Computed density of states near the Fermi level and maximum shift of a host atom of selected point defects in crystals that contain antimony

Each row of the table is one of 11 point defects in crystals that contain antimony. The columns give the density of states near the Fermi level and maximum shift of a host atom. All entries were obtained with PBEsol in VASP 6.6.1.

| crystal | crystal structure | defect | DOS within 0.4 eV of the Fermi level (states/eV per atom) | max. shift of a host atom (Å) |
|---|---|---|---|---|
| Ga2SbP | P3m1 | P vacancy, cell of 35 atoms | 0.2 | 2.2 |
| Zr4GeSb7 | Pm | Sb interstitial, cell of 25 atoms | 0.4 | 2.3 |
| AlBSbAs | Pmm2 | As vacancy, cell of 31 atoms | 0.1 | 2.2 |
| FeNi6Sb | P4/mmm | Sb-on-Fe antisite, cell of 32 atoms | 0.8 | 0.1 |
| GaInSbN | R3m | Ga interstitial, cell of 29 atoms | 0.3 | 1.9 |
| La2BiSb | R-3m | Sb vacancy, cell of 27 atoms | 0.3 | 0.1 |
| BaCd2Sb2 | P-3m1 | H interstitial, cell of 31 atoms | 0.1 | 0.2 |
| Mg6CuSb | Amm2 | Cu-on-Sb antisite, cell of 32 atoms | 0.4 | 0.3 |
| Mg4InSb | R-3m | N interstitial, cell of 25 atoms | 0.2 | 2.1 |
| Sb2Te3 | Immm | Te vacancy (site 1 of 4), cell of 29 atoms | 0.5 | 1.6 |
| Ga3SbAsP | P3m1 | Ga-on-As antisite, cell of 24 atoms | 0.2 | 0.0 |

In this table, the density of states near the Fermi level does not follow the maximum shift of a host atom in any clear way. The Sb interstitial in Zr4GeSb7 has the largest maximum shift of a host atom of the table, 2.3 Å. The Ga-on-As antisite in Ga3SbAsP has the smallest, 0.0 Å.